# Computed mean nearest-neighbour distance and band gap across crystals of space group Fm-3m that contain chlorine

Calculated with PBEsol in the unnamed plane-wave code, the mean nearest-neighbour distance and band gap of 8 crystals of space group Fm-3m that contain chlorine are collected in the table below.

```
crystal     mean nearest-neighbour distance (Å)  band gap (eV)
K2WCl6                                    2.594          0.000
Rb2WCl6                                   2.610          0.000
Cs2WCl6                                   2.636          0.000
Cs2CuBiCl6                                2.730          0.853
Cs2AgSbCl6                                2.861          1.125
K2TeCl6                                   2.765          2.387
LaCl3                                     3.030          2.616
Na6CdCl8                                  2.720          4.148
```

In most pairs, the crystal with the larger mean nearest-neighbour distance also has the larger band gap. Cs2AgSbCl6 and Na6CdCl8 run against this tendency: Cs2AgSbCl6 has the larger mean nearest-neighbour distance (2.861 Å against 2.720 Å), yet its band gap is smaller, 1.125 eV against 4.148 eV.